Table of gap between filled and empty levels, change in volume per atom and distance to the site's neighbours for point defects in crystals that contain oxygen

The table lists 10 point defects in crystals that contain oxygen together with their gap between filled and empty levels, change in volume per atom and distance to the site's neighbours, calculated with r2SCAN in the unnamed code.

```
crystal   crystal structure                      defect  gap between filled and empty levels (eV)  change in volume (%)  mean distance to neighbours (Å)
SiO2               P4_12_12                     12.5% C                                      2.92                 10.03                           1.8107
SrTa2O6              P4/mmm  Nb-doped, cell of 36 atoms                                      2.49                  0.06                           1.9894
CdSnO3                 Pnma                    4.17% Se                                      0.91                  3.86                           2.4560
Li2O           antifluorite                     2.5% Cd                                      0.55                  4.84                           2.2724
Al4SnO8                C2/m                    8.33% Pb                                      0.29                  5.12                           2.2758
LiNbO3                  R3c  Ca-doped, cell of 40 atoms                                      0.00                  3.25                           2.3592
TiZnO3                  R-3  Ga-doped, cell of 40 atoms                                      0.00                 −0.31                           2.0244
BaBiO3                  R-3  Ge-doped, cell of 30 atoms                                      0.00                 −4.89                           1.9435
BiVO4                I4_1/a  Ti-doped, cell of 24 atoms                                      0.00                 −0.62                           1.8396
Pt2Bi2O7              Fd-3m  Ga-doped, cell of 44 atoms                                      0.00                 −0.81                           2.0153
```

- Averaged over the 3 crystals that contain bismuth, the gap between filled and empty levels is 0.00 eV, compared with 1.02 eV for the others.
- The gap between filled and empty levels and the change in volume per atom tend to rise together across the table.
- Of Nb-doped SrTa2O6 and Al4SnO8 with 8.33% Pb, it is Nb-doped SrTa2O6 that has the larger gap between filled and empty levels (2.49 eV, against 0.29 eV for Al4SnO8 with 8.33% Pb). Its change in volume per atom, however, is smaller: 0.06 % against 5.12 %.